## Mean nearest-neighbour distance, ionisation energy and band gap of sheets that contain indium

The mean nearest-neighbour distance, ionisation energy and band gap given here for 6 sheets that contain indium were calculated, with PBE+D3 as the method and CP2K as the code.

```
crystal,form,mean nearest-neighbour distance (Å),ionisation energy (eV),band gap (eV)
GaInTe2,single layer,2.6651,5.4,1.4
InBi2SbS6,single layer,2.5869,6.6,1.4
In2SeS,2 layers,2.6107,5.7,1.1
InSe,2 layers,2.6758,5.6,0.9
InBiSe3,2 layers,2.7916,5.7,0.6
In2Se3,single layer,2.7348,6.2,0.5
```

As a rule, the mean nearest-neighbour distance tends to be smaller where the band gap is larger. An example that does not fit is GaInTe2, whose band gap (1.4 eV) is larger than that of In2SeS (1.1 eV), although its mean nearest-neighbour distance (2.6651 Å) is larger than that of In2SeS (2.6107 Å).